**Minimum optical phonon frequency and Poisson's ratio for a set of crystals of space group R-3 that contain oxygen**

For 9 crystals of space group R-3 that contain oxygen, we calculated the minimum optical phonon frequency and Poisson's ratio with PBEsol, using Quantum ESPRESSO 7.5. The results are collected in the table.

```json
[
  {"crystal": "ZnSiO3", "min. optical phonon at Γ (cm⁻¹)": 142, "Poisson's ratio": 0.3506},
  {"crystal": "ZrCu2WO6", "min. optical phonon at Γ (cm⁻¹)": 49, "Poisson's ratio": 0.3939},
  {"crystal": "La2O3", "min. optical phonon at Γ (cm⁻¹)": 98, "Poisson's ratio": 0.2895},
  {"crystal": "CdTiO3", "min. optical phonon at Γ (cm⁻¹)": 111, "Poisson's ratio": 0.3590},
  {"crystal": "Li2SbPO6", "min. optical phonon at Γ (cm⁻¹)": 161, "Poisson's ratio": 0.2292},
  {"crystal": "YScO3", "min. optical phonon at Γ (cm⁻¹)": 132, "Poisson's ratio": 0.3123},
  {"crystal": "LiBiO3", "min. optical phonon at Γ (cm⁻¹)": 88, "Poisson's ratio": 0.3651},
  {"crystal": "MgCdC2O6", "min. optical phonon at Γ (cm⁻¹)": 130, "Poisson's ratio": 0.3047},
  {"crystal": "Al2O3", "min. optical phonon at Γ (cm⁻¹)": 275, "Poisson's ratio": 0.2292}
]
```

Crystals with a higher minimum optical phonon frequency tend to have a lower Poisson's ratio. ZnSiO3 and La2O3 go against this tendency. The minimum optical phonon frequency is 142 cm⁻¹ for ZnSiO3 and 98 cm⁻¹ for La2O3, so it is higher for ZnSiO3, but the Poisson's ratio of ZnSiO3 is higher: 0.3506 compared with 0.2895. These calculations cannot decide whether each crystal can be made in practice, and a few of them exist only on paper.